**Crystals of space group P4/mmm that contain oxygen and their calculated net spin moment per atom and density of states near the Fermi level**

This table gives the net spin moment per atom and density of states near the Fermi level of 13 crystals of space group P4/mmm that contain oxygen as calculated with LDA in VASP. Lattice and atomic positions were taken from an earlier relaxation carried out with PBE.

```
crystal    net moment per atom (μB)  DOS within 0.2 eV of the Fermi level (states/eV per atom)
Mn6Cu2CO                      1.662                                                       0.95
Sr2NbFeO6                     0.329                                                       0.28
TiMnPb2O6                     0.300                                                       0.18
La2TiFeO6                     0.254                                                       0.36
La2ScFeO6                     0.223                                                       0.43
TiCrPb2O6                     0.199                                                       0.32
Ba2VSbO6                      0.121                                                       0.30
RuSnPb2O6                     0.104                                                       0.42
NaLaRu2O6                     0.000                                                       0.74
TiRuPb2O6                     0.000                                                       0.41
Ba2VBiO6                      0.000                                                       0.23
RbLaRu2O6                     0.000                                                       0.73
Ti2NbPbO6                     0.000                                                       0.87
```

Between the net spin moment per atom and the density of states near the Fermi level, no consistent trend can be seen here. The highest density of states near the Fermi level in this set belongs to Mn6Cu2CO (0.95 states/eV per atom) and the lowest to TiMnPb2O6 (0.18 states/eV per atom).